## Tellurium-doped crystals: change in volume per atom and distance to the site's neighbours

Below are the change in volume per atom and distance to the site's neighbours of 17 tellurium-doped crystals. They come from SevenNet-0+D3(BJ) calculations in SevenNet 0.13.0.

| crystal | crystal structure | defect | change in volume (%) | mean distance to neighbours (Å) |
|---|---|---|---|---|
| TiSnSeS3 | P3m1 | Te-doped, cell of 24 atoms | 1.7 | 2.7835 |
| K4BrCl3 | R-3m | Te-doped, cell of 32 atoms | 1.9 | 3.3218 |
| RbZn4As3 | P4/mmm | Te-doped, cell of 32 atoms | 2.6 | 2.8208 |
| CdP2 | Pna2_1 | Te-doped, cell of 24 atoms | 3.5 | 2.5734 |
| SnS2 | CdI2 type | Te-doped, cell of 27 atoms | 0.6 | 2.8638 |
| Ga2SbAs | P3m1 | Te-doped, cell of 36 atoms | 0.3 | 2.6918 |
| ZrSnS4 | P2/m | Te-doped, cell of 24 atoms | 2.8 | 2.8933 |
| Al4Ga4Sb5As3 | Cm | Te-doped, cell of 32 atoms | 0.0 | 2.6984 |
| WMoSe4 | P-6m2 | Te-doped, cell of 24 atoms | 1.9 | 2.7050 |
| Al2AsP | P-4m2 | Te-doped, cell of 32 atoms | 1.8 | 2.6659 |
| Al4GaSb5 | Imm2 | Te-doped, cell of 30 atoms | 0.1 | 2.7252 |
| CsCl | rock salt | Te-doped, cell of 32 atoms | 2.8 | 3.5802 |
| Al2B2AsPN2 | P-6m2 | Te-doped, cell of 32 atoms | 2.5 | 2.0753 |
| LaClO | P4/nmm | Te-doped, cell of 24 atoms | 2.1 | 3.5332 |
| Al3In2Sb2As3 | R3m | Te-doped, cell of 30 atoms | 0.2 | 2.8175 |
| SbSeI | P2_1/c | Te-doped, cell of 36 atoms | -0.7 | 2.9619 |
| GaSe | P6_3/mmc | Te-doped, cell of 32 atoms | 1.1 | 2.6285 |

Te-doped CdP2 has the largest change in volume per atom, 3.5 %. Te-doped SbSeI has the smallest change in volume per atom, -0.7 %. Change in volume per atom and distance to the site's neighbours vary without a clear pattern across the table. The 5 crystals that contain antimony have a mean change in volume per atom of 0.0 %. The others have a mean of 2.1 %.